Density of states near the Fermi level and work function of films that contain aluminium

The density of states near the Fermi level and work function in the following table were computed in VASP with PBE+rVV10L, for 7 films that contain aluminium. Before these calculations, the structures had been relaxed with PBEsol.

| crystal | crystal structure | film | DOS within 0.2 eV of the Fermi level (states/eV per atom) | work function (eV) |
|---|---|---|---|---|
| AlCu(10-10) | R-3m | 4.8 Å | 0.380 | 4.465 |
| AlPt(110) | – | 13 Å, Al at the surface | 0.357 | 4.833 |
| LuAlNiRe(110) | F-43m | 4.4 Å | 0.941 | 3.163 |
| Al5Ga(100) | C2/m | 18.1 Å | 0.441 | 4.281 |
| Al2GaPt3(110) | – | 13 Å, Ga at the surface | 0.383 | 4.779 |
| Al2Pt3Ge(110) | – | 13 Å, Ge at the surface | 0.389 | 4.580 |
| TiAlSi(001) | – | 7 Å, Al at the surface | 0.825 | 4.517 |

Looking down the columns, the crystals with the higher density of states near the Fermi level usually have the smaller work function. Al2Pt3Ge(110) and AlCu(10-10) go against this. The density of states near the Fermi level of Al2Pt3Ge(110) is higher (0.389 states/eV per atom against 0.380 states/eV per atom), but its work function is larger than that of AlCu(10-10) (4.580 eV against 4.465 eV). Of all the crystals here, AlPt(110) has the largest work function (4.833 eV), while LuAlNiRe(110) has the smallest (3.163 eV).